Minimum direct gaps of crystals of four elements

The table lists the minimum direct gaps of 12 crystals of four elements, calculated with PBE0@PBE in GPAW. The structures were relaxed beforehand with PBE+D3(BJ), a different method. The mean atomic mass follows from the formula alone and was not calculated.

```
crystal      structure  mean atomic mass (u)  minimum direct gap (eV)
ZrHf3Se2S6          Cm                    81                      2.0
ZrHfSeS3            Pm                    74                      2.3
Ga2InSe2S           Cm                    74                      2.1
Zr2Hf2SnS10      P-3m1                    65                      3.3
In2BrClO2         Pmm2                    63                      4.0
Al4Te2SeS         P3m1                    59                      2.6
Ca2CdSnCl8        P4mm                    50                      4.2
RbNaI2O8           R3m                    41                      5.2
CaMgPCl            R3m                    33                      3.4
RbNaCl2O8          R3m                    26                      7.1
Al2AsPO8          P222                    24                      6.3
Al2GaB3N6           Cm                    20                      4.2
```

Of all entries, RbNaCl2O8 has the largest minimum direct gap (7.1 eV) and ZrHf3Se2S6 the smallest minimum direct gap (2.0 eV). Where the mean atomic mass is higher, the minimum direct gap is usually smaller. Compare Ca2CdSnCl8 and CaMgPCl: the mean atomic mass of Ca2CdSnCl8 is higher (50 u against 33 u), but its minimum direct gap is larger (4.2 eV against 3.4 eV). The 4 crystals that contain oxygen have a mean minimum direct gap of 5.7 eV, the others one of 3.0 eV.